Here we give the volume per atom and density of 8 crystals of space group P2/m. The values come from PBEsol calculations in VASP 6.6.1. The mean atomic mass needs no calculation. The formula fixes it.

```
crystal     mean atomic mass (u)  volume per atom (Å³)  density (g/cm³)
ScTlSeS                    90.09                23.698              6.3
TaNb3Se8                   90.95                21.313              7.1
Al5Co                      32.31                14.356              3.7
Zr4In5Co2                  96.08                19.682              8.1
ReW3                      184.43                15.442             19.8
Mg5Al                      24.75                21.317              1.9
AlAgSb4O12                 45.22                11.882              6.3
LaYO3                      55.16                14.674              6.2
```

We see no clear link between the volume per atom and the mean atomic mass in these data. The volume per atom is largest for ScTlSeS (23.698 Å³) and smallest for AlAgSb4O12 (11.882 Å³). Compare TaNb3Se8 with Mg5Al. Their volume per atom is close, 21.313 Å³ and 21.317 Å³. But the mean atomic mass is 90.95 u for TaNb3Se8 and 24.75 u for Mg5Al.